Computed substitution energy and distance to the site's neighbours of point defects in crystals that contain sulfur

The table below collects the substitution energy and distance to the site's neighbours of 13 point defects in crystals that contain sulfur, all of which were calculated at the SevenNet-l3i5 level with SevenNet.

| crystal | crystal structure | defect | substitution energy (eV) | mean distance to neighbours (Å) |
|---|---|---|---|---|
| Zn4SO3 | P-43m | N-doped, cell of 32 atoms | 3.940 | 1.960 |
| Zn3Hg3SeS5 | P3m1 | B-doped, cell of 36 atoms | 2.284 | 2.020 |
| PtS | P4_2/mmc | N-doped, −1% biaxial strain in the (001) plane, cell of 32 atoms | 3.256 | 2.107 |
| NaS | P6_3/mmc | P-doped, +1% biaxial strain in the (0001) plane, cell of 32 atoms | 1.180 | 2.133 |
| CuBS2 | I-42d | Si-doped, cell of 32 atoms | -0.282 | 2.163 |
| Cd2SeS | Cm | As-doped, cell of 24 atoms | 1.583 | 2.615 |
| LiAlS2 | P3m1 | Cd-doped, cell of 36 atoms | 1.167 | 2.626 |
| Mo2TeSe2S | – | Ta-doped, sheet, cell of 36 atoms | -1.348 | 2.714 |
| Cd5Te4S | R3m | Tl-doped, cell of 30 atoms | 0.782 | 2.870 |
| Hf2SN2 | P6_3/mmc | As-doped, cell of 30 atoms | 2.041 | 2.970 |
| Ag2HgGeTe3S | Cm | Br-doped, cell of 32 atoms | -0.334 | 2.978 |
| Pb2TeS | R-3m | O-doped, cell of 28 atoms | -0.491 | 3.041 |
| GeBi2Te2S2 | – | Cl-doped, sheet, cell of 28 atoms | -0.343 | 3.121 |

The substitution energy spans the range from -1.348 eV for Ta-doped Mo2TeSe2S to 3.940 eV for N-doped Zn4SO3. In most of these crystals a larger distance to the site's neighbours is matched by a lower substitution energy, although this holds as a tendency rather than a rule. One pair that goes against it is As-doped Hf2SN2 and Si-doped CuBS2. Although As-doped Hf2SN2 has the larger distance to the site's neighbours, 2.970 Å compared with 2.163 Å, its substitution energy of 2.041 eV is higher than the -0.282 eV of Si-doped CuBS2. The comparison of Br-doped Ag2HgGeTe3S with Ta-doped Mo2TeSe2S also breaks the pattern: with 2.978 Å against 2.714 Å, Br-doped Ag2HgGeTe3S has the larger distance to the site's neighbours of the two, while its substitution energy (-0.334 eV) is higher than that of Ta-doped Mo2TeSe2S (-1.348 eV). The energies of the defects, all of which are neutral, are given for the exchange of atoms with the pure elements.